The table lists the net spin moment per atom and band gap on the k-point mesh of 19 crystals that contain manganese, calculated with r2SCAN in VASP 6.6.1. The structures were not relaxed with the method used here but with PBE+U. Gaps under 0.1 eV are given as zero. The mean atomic mass follows from the chemical formula alone. Whether all of these crystals can be made is not shown by the calculations. Some exist only on paper.

| crystal | structure | net moment per atom (μB) | mean atomic mass (u) | gap on the k-point mesh (eV) |
|---|---|---|---|---|
| Ba2MnGaO5 | Ima2 | 0.44 | 53.3 | 0.0 |
| MnFePtO4 | Imma | 0.14 | 52.8 | 0.0 |
| MnAg3F6 | R-3 | 0.40 | 49.3 | 0.0 |
| Ba6Ti5MnO18 | P3m1 | 0.10 | 46.9 | 2.3 |
| CsMnOF3 | Pbam | 0.50 | 43.5 | 0.0 |
| Mn2WSO7 | P2_1 | 0.00 | 39.8 | 3.0 |
| RbMnGeO4 | Pna2_1 | 0.00 | 39.6 | 1.3 |
| MnCu5F8 | R-3m | 0.43 | 37.5 | 0.0 |
| MnCdFe4O8 | F-43m | 1.07 | 37.1 | 0.7 |
| CaYMn2O6 | Pmn2_1 | 0.70 | 33.5 | 0.0 |
| MnSeO4 | Pnma | 0.00 | 33.0 | 1.5 |
| MnCo3SiO7 | P6_3 | 0.00 | 31.0 | 1.4 |
| K4Mn3ZnF12 | Im-3m | 0.25 | 30.7 | 2.5 |
| Sc3Mn2FeO9 | P-1 | 0.53 | 29.6 | 0.8 |
| NaMnFeO4 | Imma | 0.29 | 28.3 | 0.7 |
| KMgMnF6 | Imma | 0.00 | 25.8 | 1.2 |
| KMnP3O9 | P-6c2 | 0.00 | 23.6 | 3.8 |
| Mg4MnO6 | R-3c | 0.00 | 22.6 | 3.1 |
| Li6MnB4O10 | P-1 | 0.24 | 14.3 | 2.9 |

- The mean band gap on the k-point mesh is 2.5 eV for the 3 crystals that contain potassium and 1.1 eV for the others.
- A larger band gap on the k-point mesh mostly goes with a smaller net spin moment per atom in this table.
- Li6MnB4O10 and KMgMnF6 are one exception to this tendency: Li6MnB4O10 has the larger band gap on the k-point mesh (2.9 eV against 1.2 eV), yet its net spin moment per atom is larger (0.24 μB against 0.00 μB).